### Crystals that contain sulfur: effective hole mass and band gap

Each of the 6 crystals that contain sulfur in the table has its effective hole mass and band gap listed, as calculated with rSCAN in GPAW. These calculations start from structures that had already been relaxed with HSE06+D3.

| crystal | structure | hole mass (mₑ) | band gap (eV) |
|---|---|---|---|
| AlSiPS | P3m1 | 0.63 | 1.417 |
| AlSnPS | P3m1 | 0.50 | 1.233 |
| AlGePS | P3m1 | 0.50 | 1.290 |
| Mg2In2Te2S3 | P-3m1 | 0.30 | 1.571 |
| GaS | R-3m | 0.52 | 2.120 |
| Mg2Al2Te2S3 | P-3m1 | 0.37 | 2.647 |

For the effective hole mass, the two ends of the table are Mg2In2Te2S3 at 0.30 mₑ and AlSiPS at 0.63 mₑ. Knowing the band gap of a crystal in this table tells little about its effective hole mass.